Table of point defects in crystals that contain aluminium with their outward shift of the neighbours and maximum shift of a host atom

For 20 point defects in crystals that contain aluminium, the table gives outward shift of the neighbours and maximum shift of a host atom. Everything in it was computed with PBEsol in GPAW 26.7.0.

| crystal | crystal structure | defect | mean outward shift of neighbours (Å) | max. shift of a host atom (Å) |
|---|---|---|---|---|
| SrAlGeH | P3m1 | Al vacancy, cell of 35 atoms | 0.92 | 0.92 |
| AlGa6SbAs6 | Cm | Sb-on-Ga antisite (site 3 of 6), cell of 28 atoms | 0.25 | 0.47 |
| Zr2Al | I4/mcm | Al vacancy, −0.8% biaxial strain in the (001) plane, cell of 23 atoms | −0.01 | 0.04 |
| AlAs | Cmc2_1 | Al vacancy, −1% biaxial strain in the (10-10) plane, cell of 31 atoms | −0.28 | 0.30 |
| AlHSe2 | Pnma | H vacancy, cell of 31 atoms | 0.02 | 0.24 |
| HfAl3 | I4/mmm | Hf vacancy, cell of 31 atoms | −0.05 | 0.12 |
| AlWMo2 | Heusler | Mo-on-Al antisite, cell of 32 atoms | −0.03 | 0.04 |
| LaAlSi | I4_1md | Al-on-La antisite, cell of 30 atoms | −0.25 | 1.58 |
| AlInAsP | P3m1 | As vacancy (site 3 of 3), cell of 35 atoms | −0.30 | 0.53 |
| Al2GaBAs4 | Cm | Al vacancy (site 2 of 2), cell of 31 atoms | −0.27 | 0.50 |
| Al2CS | R-3m | S vacancy, cell of 27 atoms | 0.00 | 0.06 |
| Al2Se3 | Cc | Se vacancy (site 1 of 3), cell of 29 atoms | −0.40 | 0.51 |
| Y6AlGaC2 | Fm-3m | Ga-on-Y antisite, cell of 30 atoms | −0.14 | 0.15 |
| Ti3Al | P6_3/mmc | Al vacancy, cell of 23 atoms | 0.02 | 0.02 |
| AlInCu2O4 | P-3m1 | Al-on-Cu antisite, cell of 32 atoms | −0.07 | 0.17 |
| Al11Ga | Amm2 | Ga-on-Al antisite (site 8 of 8), cell of 36 atoms | 0.01 | 0.01 |
| KAlF4 | P4/mbm | Al vacancy, cell of 23 atoms | 0.12 | 1.33 |
| Al2In2SbAs3 | R3m | Sb vacancy, cell of 31 atoms | −0.28 | 0.52 |
| AlGa2As3 | P3m1 | Al-on-As antisite (site 5 of 6), cell of 36 atoms | 0.01 | 0.07 |
| AlGa4As5 | I-4 | Al vacancy, cell of 39 atoms | −0.31 | 0.31 |

I don't see any clear relation between the maximum shift of a host atom and the outward shift of the neighbours in this table. At the top end for maximum shift of a host atom is the Al-on-La antisite in LaAlSi with 1.58 Å. At the bottom is the Ga-on-Al antisite in Al11Ga with 0.01 Å.